Here we have 10 crystals of space group R3m, and for each one the elastic constant C11 and minimum optical phonon frequency were calculated with WC, using SIESTA 5.4.2.

```
crystal,C11 (GPa),min. optical phonon at Γ (cm⁻¹)
GePb2C,79.72,37.5
Zn2AsI,82.65,42.5
Zn3Cd2Se2S3,88.25,24.1
ZnAlSbSe,92.86,45.2
SnPbSeS,99.78,61.9
Al2SbAs,110.49,58.3
GeTe,115.97,78.3
ZnAlPSe,130.37,74.0
Al2AsP,141.49,85.3
MgGeN2,234.28,146.4
```

If you run down the column, MgGeN2 has the highest minimum optical phonon frequency at 146.4 cm⁻¹, and Zn3Cd2Se2S3 has the lowest at 24.1 cm⁻¹. Looking across the table, a higher elastic constant C11 tends to come with a higher minimum optical phonon frequency. An exception is Zn3Cd2Se2S3: its elastic constant C11 is higher than that of GePb2C (88.25 GPa against 79.72 GPa), yet its minimum optical phonon frequency is lower (24.1 cm⁻¹ against 37.5 cm⁻¹). If you split the table, the 3 crystals that contain germanium come to a mean minimum optical phonon frequency of 87.4 cm⁻¹, and the rest to 55.9 cm⁻¹. Keep in mind that the calculations say nothing about whether each crystal can be made, and some of these exist only on paper.